Calculated values of work function and surface energy for films that contain nickel

Calculated work function and surface energy of 20 films that contain nickel are collected in the table. All values were obtained with LDA in SIESTA.

| crystal | crystal structure | film | work function (eV) | surface energy (J/m²) |
|---|---|---|---|---|
| AlNi(110) | CsCl type | 8.0 Å | 4.77 | 2.0 |
| CoNi(11-20) | WC type | 4.9 Å | 4.48 | 3.5 |
| Ni6Pt(100) | C2/m | 14.9 Å | 4.82 | 3.3 |
| NiIrSi2(100) | Pmn2_1 | 5.2 Å | 4.89 | 2.5 |
| Sc2Ni2Sn(100) | P4/mbm | 7.0 Å | 3.14 | 2.0 |
| Zn2Ni3Sn2(001) | C2/m | 14.1 Å | 4.21 | 1.8 |
| FeNiPd(010) | Imm2 | 7.0 Å | 4.63 | 2.9 |
| NiAs2(100) | Pnnm | 4.7 Å | 4.90 | 1.9 |
| Ni3Sn4(001) | C2/m | 15.3 Å | 4.37 | 1.3 |
| NiGe(010) | Pnma | 6.9 Å | 4.68 | 2.0 |
| NiPdSi2(100) | P2_1 | 9.0 Å | 5.05 | 1.4 |
| NiPd(10-10) | R-3m | 4.6 Å | 5.23 | 2.4 |
| BaNiS2(100) | P4/nmm | 10.8 Å | 3.96 | 0.9 |
| NiSi(001) | P2_13 | 8.9 Å | 4.85 | 1.3 |
| NiCu(110) | P4/mmm | 13.8 Å | 4.95 | 2.9 |
| Ni3S2(0001) | R32 | 4.7 Å | 5.50 | 1.8 |
| MnCoNi2(110) | Pmmm | 3.9 Å | 5.10 | 2.9 |
| VNi2(010) | Immm | 3.5 Å | 4.56 | 3.7 |
| NiSb2(001) | Pnnm | 11.7 Å | 4.69 | 1.3 |
| MnNiSb(110) | half-Heusler | 10.3 Å | 4.46 | 1.7 |

No systematic trend connects the work function with the surface energy in the table. NiPdSi2(100) and MnCoNi2(110) are close in work function (5.05 eV versus 5.10 eV) but differ clearly in surface energy (1.4 J/m² versus 2.9 J/m²).